### Computed Poisson's ratio and elastic constant C33 of crystals that contain scandium

All values in the table below are results of calculations with PET-OMat-S in UPET 0.3.1. They give the Poisson's ratio and elastic constant C33 of 15 crystals that contain scandium.

| crystal | structure | Poisson's ratio | C33 (GPa) |
|---|---|---|---|
| ScAlIn2N4 | R3m | 0.26 | 387 |
| Sc5As4Se | I4/m | 0.24 | 193 |
| ScZrMnCo | P4mm | 0.29 | 152 |
| ScInN2 | P4/nmm | 0.25 | 268 |
| ScAl2N3 | I-4m2 | 0.30 | 235 |
| ScHfSn | P4/nmm | 0.31 | 167 |
| Sc2AlGa2N5 | R3m | 0.27 | 427 |
| Y4MgScIr2 | R-3m | 0.36 | 104 |
| Sc2GaBi3 | P-6m2 | 0.41 | 90 |
| ScNbMnCo | P4mm | 0.32 | 248 |
| Sc5FeN6 | P-3m1 | 0.21 | 402 |
| Sc2Al2Sn | P4/mbm | 0.34 | 124 |
| ScAlFe2O6 | R3 | 0.29 | 285 |
| Sc5NiAg4 | P4/mmm | 0.34 | 107 |
| Sc2GeTe | I-42d | 0.45 | 58 |

With respect to the elastic constant C33, the extremes are Sc2AlGa2N5 at 427 GPa and Sc2GeTe at 58 GPa. Crystals with a higher Poisson's ratio tend to have a lower elastic constant C33. An exception is ScAlFe2O6 compared with Sc5As4Se. Although ScAlFe2O6 has the higher Poisson's ratio, 0.29 against 0.24, its elastic constant C33 of 285 GPa is higher than the 193 GPa of Sc5As4Se. The 5 crystals that contain nitrogen have a mean elastic constant C33 of 344 GPa. For the remaining crystals the mean is 153 GPa.